**Mean nearest-neighbour distance and effective hole mass across a set of crystals that contain tin**

Using VASP 6.6.1 with PBE, the mean nearest-neighbour distance and effective hole mass were calculated for 12 crystals that contain tin, and the results are gathered in the table.

```
crystal          structure  mean nearest-neighbour distance (Å)  hole mass (mₑ)
MgSn2Pb2Te2Se3          Cm                               2.9158            0.14
Cs2SnPbI6             P4/m                               3.3517            0.16
Ge2SnTe2Se            P3m1                               2.8552            0.20
RbKSn2O3              R-3m                               2.3624            0.25
ZrTiSn2O6           P4/mmm                               2.1511            0.37
CaHgSnSe3              P-6                               2.7841            0.75
HfSnS4          I2_12_12_1                               2.5063            1.33
SrSnO2                 R3m                               2.2344            1.38
Hf2Sn3O10             Cmmm                               2.0909            1.73
Zr2GeSnO8            I-42m                               1.9653            2.16
ZrSnO4                  Pc                               2.0535            2.57
MgSnO3                C2/m                               2.0065            3.15
```

- Among these crystals, Cs2SnPbI6 has the largest mean nearest-neighbour distance at 3.3517 Å, while Zr2GeSnO8 has the smallest at 1.9653 Å.
- There is a general trend for the mean nearest-neighbour distance to be smaller where the effective hole mass is larger.
- CaHgSnSe3 does not fit this tendency: its effective hole mass is larger than that of RbKSn2O3 (0.75 mₑ against 0.25 mₑ), yet its mean nearest-neighbour distance is larger (2.7841 Å against 2.3624 Å).

Not all of these crystals need be possible to make, and calculations of this kind cannot settle the question. Some exist only on paper.